**Results for point defects in crystals that contain tin: change in volume per atom, distance to the site's neighbours and substitution energy**

In this round I calculated change in volume per atom, distance to the site's neighbours and substitution energy for 9 point defects in crystals that contain tin using SevenNet with SevenNet-0, and I list the values here.

| crystal | crystal structure | defect | change in volume (%) | mean distance to neighbours (Å) | substitution energy (eV) |
|---|---|---|---|---|---|
| SiSnC2 | P3m1 | Ta-doped, cell of 36 atoms | −1.25 | 2.05 | −2.49 |
| CdSnO3 | Pnma | Cu-doped, cell of 40 atoms | −0.64 | 2.64 | 1.88 |
| ZrSn3S8 | R-3m | P-doped, cell of 24 atoms | −0.39 | 2.60 | 1.10 |
| Si10GeSn5 | P2 | Mg-doped, cell of 32 atoms | 0.01 | 2.59 | 0.71 |
| Sn4SeS7 | R3m | Sb-doped, cell of 24 atoms | 0.12 | 2.60 | 0.73 |
| Hf2TiSnO8 | P2 | N-doped, cell of 48 atoms | 0.27 | 1.99 | 4.56 |
| Si3Ge4Sn | R3m | Ga-doped, cell of 32 atoms | 0.44 | 2.46 | −0.09 |
| Mo3Sn | Pm-3n | Bi-doped, cell of 32 atoms | 0.56 | 2.89 | 2.05 |
| Ba2SnO4 | Pbam | Ga-doped, cell of 28 atoms | 7.86 | 2.37 | 0.18 |

- I see no clear relation between substitution energy and change in volume per atom in this table.
- Among the crystals that contain oxygen, 3 in all, the change in volume per atom averages 2.50 %, against −0.08 % for the others.
- Among these results, Ta-doped SiSnC2 has the smallest change in volume per atom (−1.25 %) and Ga-doped Ba2SnO4 the largest change in volume per atom (7.86 %).

The defect energies are for atoms exchanged with the pure elements, and all defects are neutral.